# Calculated volume per atom and refractive index of crystals of space group Cm

We start with 11 crystals of space group Cm. Their volume per atom and refractive index were calculated with r2SCAN in the unnamed code, and the table shows the results.

```
crystal	volume per atom (Å³)	long-wavelength refractive index
Li3Al2GaO6	10.24	1.74
Mg2Al3GaO8	9.61	1.76
Li3AlGa2O6	10.49	1.79
MgAlGaO4	9.79	1.80
Mg2AlGa3O8	10.02	1.84
Pb4TeSO10	16.81	2.03
ThZrTiO6	13.82	2.14
K2TaNbO6	12.85	2.21
Zn2SeS	21.11	2.42
Si2GeSn3N8	10.98	2.52
Ga2AsP	21.45	3.22
```

The volume per atom ranges from 9.61 Å³ for Mg2Al3GaO8 up to 21.45 Å³ for Ga2AsP. If you sort the table by refractive index, you will find that a higher refractive index generally means a larger volume per atom. Not every pair follows this pattern. Compare Si2GeSn3N8 and Pb4TeSO10: Si2GeSn3N8 has the higher refractive index, 2.52 to 2.03, and still its volume per atom, 10.98 Å³, is smaller than the 16.81 Å³ of Pb4TeSO10.